Using UPET 0.3.1 with PET-OMAD-S, we calculated the mean nearest-neighbour distance and density of 13 crystals that contain tin, and the results are collected in the table. Only the formula is needed for the mean atomic mass, so it is not a result of the calculations.

| crystal | structure | mean nearest-neighbour distance (Å) | density (g/cm³) | mean atomic mass (u) |
|---|---|---|---|---|
| SnPbTeSe | P2_1/m | 3.038 | 7.430 | 133.1 |
| GeSn2Te4 | C2/m | 2.922 | 6.543 | 117.2 |
| InAg6Sn | P4/mmm | 2.933 | 10.156 | 110.1 |
| GeSn14C | F-43m | 2.590 | 5.844 | 109.2 |
| MgSnPb3S5 | I4mm | 2.697 | 6.392 | 92.5 |
| GeSn2C | I2_12_12_1 | 2.248 | 6.383 | 80.5 |
| Y3SnC | Pm-3m | 2.616 | 5.851 | 79.5 |
| SiGe2Sn | Fmm2 | 2.462 | 4.630 | 73.0 |
| Mg2SnPbS4 | Cmmm | 2.761 | 4.846 | 62.8 |
| Ge3SnS4 | C2/m | 2.628 | 4.776 | 58.1 |
| Si5Ge5SnC | Cm | 2.247 | 4.372 | 52.9 |
| Si3Sn | P3m1 | 2.417 | 3.624 | 50.7 |
| SnO2 | I-42d | 1.953 | 3.833 | 50.2 |

Values of density range from 3.624 g/cm³ for Si3Sn up to 10.156 g/cm³ for InAg6Sn. In general, a higher mean atomic mass goes with a higher density in this table. GeSn14C and GeSn2C run against this tendency: GeSn14C has the higher mean atomic mass of the two (109.2 u against 80.5 u), yet its density is lower (5.844 g/cm³ against 6.383 g/cm³). For GeSn14C, the heavier atoms do not make it the denser crystal. Each atom occupies 31.0 Å³, compared with 20.9 Å³ for GeSn2C, and density is mean atomic mass divided by volume per atom. That settles which of the two is less dense.